**Computed minimum direct gap and density of crystals of three elements**

For this part of the report, 13 crystals of three elements were calculated with r2SCAN+D3(BJ)-ATM in the unnamed code, and their minimum direct gap and density are given in the table. No calculation was needed for the mean atomic mass, as it was obtained from the formula of each crystal.

```
crystal   structure  minimum direct gap (eV)  mean atomic mass (u)  density (g/cm³)
Sn4Se5S3         Cm                    1.241                  80.5            5.270
Na3CuI4        R-3m                    2.369                  80.0            4.447
Zn2SeS         P3m1                    2.104                  60.4            4.804
SrCu2S2      I4/mmm                    1.419                  55.8            5.286
RbBrO3          R3m                    4.330                  42.7            4.026
Sr2TiO4      I4/mmm                    2.596                  41.0            5.050
Mg2SeS        P-4m2                    3.517                  39.9            2.747
CdCN2          R-3m                    2.817                  38.1            4.832
SiGe5N8          Pm                    3.129                  35.9            5.007
Ca2Ge3O8       C2/m                    4.290                  32.8            4.710
Al5InN6        P31m                    3.655                  27.8            4.174
Si3GeO8        Cmmm                    4.978                  23.7            4.858
MgSiO3         C2/m                    5.838                  20.1            3.372
```

I found that a higher mean atomic mass usually went together with a smaller minimum direct gap. An exception to this was RbBrO3: its mean atomic mass (42.7 u) was higher than that of SiGe5N8 (35.9 u), but its minimum direct gap (4.330 eV) was larger than that of SiGe5N8 (3.129 eV). Na3CuI4 and SrCu2S2 likewise went against the tendency. In our results Na3CuI4 showed the higher mean atomic mass (80.0 u versus 55.8 u) together with a larger minimum direct gap (2.369 eV versus 1.419 eV).